## Crystals of four elements and their volume per atom and density

This table gives volume per atom and density for 20 crystals of four elements. The values are not measured. They were calculated with PBE, using GPAW 26.7.0. Densities from PBE are usually slightly lower than measured, because the calculated volumes are slightly larger.

| crystal | structure | volume per atom (Å³) | density (g/cm³) |
|---|---|---|---|
| AlGaBiAs | Pmm2 | 28.2 | 5.59 |
| ZrHfTi2O8 | Cmm2 | 11.8 | 5.79 |
| AlAgB4C4 | P2/m | 9.7 | 3.88 |
| RbCd2AsS | I-4m2 | 33.0 | 4.20 |
| Zr2HfTi3H6 | Pm | 11.5 | 6.15 |
| RbK2SbCl6 | Fm-3m | 37.8 | 2.19 |
| LuScSi2O7 | C2 | 12.4 | 4.74 |
| Cu2AgAuSn4 | P3m1 | 21.5 | 8.75 |
| K2TaNbO6 | Fm-3m | 13.0 | 5.71 |
| MgPbSeS | Pmm2 | 31.1 | 4.57 |
| ZrHf2MoC4 | C2/m | 12.0 | 10.21 |
| ZrAl2PbSe6 | I-42m | 23.1 | 5.95 |
| Zn4Hg5Te6S3 | P1 | 30.0 | 6.55 |
| YAl2GaN4 | P-42m | 12.8 | 4.36 |
| Ta2Au2P3Cl3 | Amm2 | 19.7 | 8.05 |
| TiNiRuSi2 | I-4m2 | 14.1 | 6.20 |
| LuInCuAu | F-43m | 19.4 | 11.79 |
| Zn2HgSn3P6 | P-4m2 | 24.2 | 4.99 |
| Zr2SnPbH6 | Amm2 | 12.4 | 6.90 |
| NbCoRuMo | Pmmm | 14.4 | 10.04 |

The highest density in the table belongs to LuInCuAu (11.79 g/cm³), and the lowest to RbK2SbCl6 (2.19 g/cm³). Knowing the density of a crystal in this table does not tell us much about its volume per atom. The density of a crystal follows from two numbers: the mean atomic mass and the volume per atom. Their ratio, in u per Å³, times 1.6605 is the density in g/cm³.